What follows is a table of 7 crystals that contain phosphorus. The volume per atom and estimated Vickers hardness in it were calculated at the r2SCAN+SOC level with the unnamed plane-wave code.

```
crystal,structure,volume per atom (Å³),estimated Vickers hardness (GPa)
In4SbAsP2,R3m,28.662,4.23
Al4SbAsP2,R3m,23.168,6.61
In4PN3,P-43m,17.821,6.78
Ga4SbAsP2,R3m,22.908,6.88
Ga7Sb3P4,R3,23.536,6.98
Ga4PN3,P-43m,13.362,13.45
Al4PN3,P-43m,12.600,14.55
```

- Of all the entries, In4SbAsP2 has the lowest estimated Vickers hardness (4.23 GPa), while Al4PN3 has the highest (14.55 GPa).
- Looking down the columns, crystals with a larger volume per atom usually show a lower estimated Vickers hardness.
- Ga7Sb3P4 and In4PN3 go against the trend. The volume per atom is larger for Ga7Sb3P4 (23.536 Å³ versus 17.821 Å³), but the estimated Vickers hardness of Ga7Sb3P4 (6.98 GPa) is higher than that of In4PN3 (6.78 GPa).
- Along Al4SbAsP2 6.61 GPa, Ga4SbAsP2 6.88 GPa, In4SbAsP2 4.23 GPa, where only one element changes down a group, the estimated Vickers hardness is not monotonic.
- Averaged over the 4 crystals that contain antimony, the estimated Vickers hardness comes to 6.18 GPa, compared with 11.59 GPa for the remaining ones.